### Values of maximum atomic spin moment, distance to the site's neighbours and gap between filled and empty levels for point defects in crystals that contain cadmium

The table lists maximum atomic spin moment, distance to the site's neighbours and gap between filled and empty levels for 8 point defects in crystals that contain cadmium. All values were calculated with PBEsol in VASP.

```
crystal,crystal structure,defect,max. spin moment of an atom (μB),mean distance to neighbours (Å),gap between filled and empty levels (eV)
MgZn4Cd3O8,P3m1,25% Ni,1.538,1.950,0.000
Al4CdO7,C2/c,12.5% Hg,0.175,2.199,0.206
AlInCdO4,R3m,"Hg-doped, +1.5% biaxial strain in the (0001) plane, cell of 28 atoms",0.152,2.305,0.000
Mg2ZnCdS4,Pm,"P-doped, cell of 32 atoms",0.269,2.479,0.000
CdSe,zinc blende,"Mn-doped, cell of 32 atoms",4.189,2.503,0.296
CdSnO3,Pnma,"Cu-doped, cell of 40 atoms",0.574,2.594,0.324
CdCl2,–,"14.3% Sb, sheet",0.345,2.820,0.569
CdI2,–,"14.3% Al, sheet",0.212,2.962,0.235
```

A larger gap between filled and empty levels goes with a larger distance to the site's neighbours in most cases here. Not every pair fits. For Al4CdO7 with 12.5% Hg the gap between filled and empty levels is 0.206 eV, for P-doped Mg2ZnCdS4 it is 0.000 eV, so Al4CdO7 with 12.5% Hg has the larger gap between filled and empty levels. Its distance to the site's neighbours, 2.199 Å, is still smaller than that of P-doped Mg2ZnCdS4, 2.479 Å. Cu-doped CdSnO3 and CdI2 with 14.3% Al break the tendency too. Cu-doped CdSnO3 has the larger gap between filled and empty levels, 0.324 eV against 0.235 eV. Yet its distance to the site's neighbours is smaller: 2.594 Å against 2.962 Å.